### Minimum direct gap and effective electron mass of crystals that contain caesium

Below are the minimum direct gap and effective electron mass of 11 crystals that contain caesium. They were calculated with r2SCAN. The program was VASP. The structures used here were not relaxed with the same method. Their relaxation had been done with PBE.

| crystal | minimum direct gap (eV) | electron mass (mₑ) |
|---|---|---|
| Cs3NbO8 (I-42m) | 3.460 | 2.2 |
| CsNbO3 (R3m) | 4.085 | 1.6 |
| Cs2BiPO4 (C2) | 2.189 | 1.0 |
| CsBa2Br5 (I4/mcm) | 4.905 | 0.8 |
| CsRbSnCl6 (F-43m) | 3.036 | 0.6 |
| CsLuS2O8 (C2/m) | 6.264 | 0.6 |
| CsLaNb2O7 (P4/mmm) | 2.316 | 0.5 |
| CsAgO (I4/mmm) | 1.789 | 0.5 |
| CsNaF2 (R-3m) | 6.238 | 0.4 |
| Cs4BaBr6 (R-3c) | 4.899 | 0.4 |
| Cs6IBrO2 (P4/mmm) | 0.666 | 0.4 |

CsLuS2O8 has the largest minimum direct gap in the table, at 6.264 eV. Cs6IBrO2 has the smallest, at 0.666 eV. The minimum direct gap does not follow the effective electron mass in any clear way here.